For 10 crystals that contain bromine, we compute the band gap and effective electron mass with PBE+D3(BJ), using VASP 6.6.1, and collect the results in the table below. The crystal structures come from an earlier relaxation with PBEsol. We obtain the mean atomic mass from the formula, not from the calculations.

```
crystal        structure  band gap (eV)  mean atomic mass (u)  electron mass (mₑ)
Rb3Ge3I6BrCl2         Cm           0.52                 92.43               0.101
Rb3Ge3I6Br2Cl         Cm           0.57                 95.40               0.123
Cs2Pb2Br3Cl3        R-3m           1.72                102.63               0.229
Cs2Pb2Br3Cl3       P-4m2           1.74                102.63               0.232
Cs2AgBiIBr5         I4mm           1.04                110.91               0.269
Li6CdBr8           Fm-3m           3.32                 52.89               0.364
Mg2BrCl3           P-6m2           2.94                 39.14               0.369
NaLi5CdBr8          Immm           3.33                 53.96               0.374
Na3Li3CdBr8         C2/m           3.39                 56.10               0.389
Na4Li2CdBr8       I4/mmm           3.43                 57.17               0.394
```

The band gap and the effective electron mass mostly rise together: a larger band gap usually comes with a larger effective electron mass. Cs2Pb2Br3Cl3 (R-3m) does not follow this trend. Its band gap is larger than that of Cs2AgBiIBr5 (1.72 eV against 1.04 eV), but its effective electron mass is smaller (0.229 mₑ against 0.269 mₑ). For the effective electron mass, we find a mean of 0.164 mₑ among the 3 crystals that contain iodine and a mean of 0.336 mₑ among the others.